Computed mean nearest-neighbour distance and minimum direct gap of crystals of space group Cm

Using VASP 6.6.1 at the r2SCAN level, we obtain the mean nearest-neighbour distance and minimum direct gap of 18 crystals of space group Cm, listed in the table. The mean atomic mass does not come from the calculations. It follows from the formula.

```
crystal      mean atomic mass (u)  mean nearest-neighbour distance (Å)  minimum direct gap (eV)
AlGaIn8As10                    88                                 2.57                    0.315
Sn4TeSe2S5                     77                                 2.63                    0.365
Al2GaBAs4                      54                                 2.28                    0.543
Ge6TeSe5                       80                                 2.62                    0.720
Zn2BeHg3S6                     78                                 2.32                    0.907
Cd6Se5S                        92                                 2.62                    1.054
AlGaIn2N4                      48                                 1.96                    1.121
Al6GaSbAs6                     57                                 2.47                    1.418
MgZn2Te2Se                     82                                 2.57                    1.467
LaBi3O8                        74                                 2.13                    1.559
Al5In2As6P                     60                                 2.46                    1.703
AlGa3AsP3                      50                                 2.37                    1.944
Al2InBN4                       29                                 1.77                    2.537
MgZnS2                         38                                 2.36                    3.444
Zr3Hf3N4O6                     60                                 2.08                    3.455
MgZnAl4O8                      23                                 1.89                    4.087
GaAl3N4                        26                                 1.89                    4.130
LaLu3Y2O9                      66                                 2.23                    4.364
```

Sn4TeSe2S5 has the largest mean nearest-neighbour distance in the table (2.63 Å), and Al2InBN4 has the smallest mean nearest-neighbour distance (1.77 Å). In most cases a higher mean atomic mass comes with a larger mean nearest-neighbour distance. LaBi3O8 departs from this tendency. Its mean atomic mass is higher than that of AlGa3AsP3 (74 u against 50 u), but its mean nearest-neighbour distance is smaller (2.13 Å against 2.37 Å). Zr3Hf3N4O6 and MgZnS2 also depart from the tendency. Zr3Hf3N4O6 has the higher mean atomic mass of the two, at 60 u against 38 u, yet its mean nearest-neighbour distance of 2.08 Å is smaller than the 2.36 Å of MgZnS2.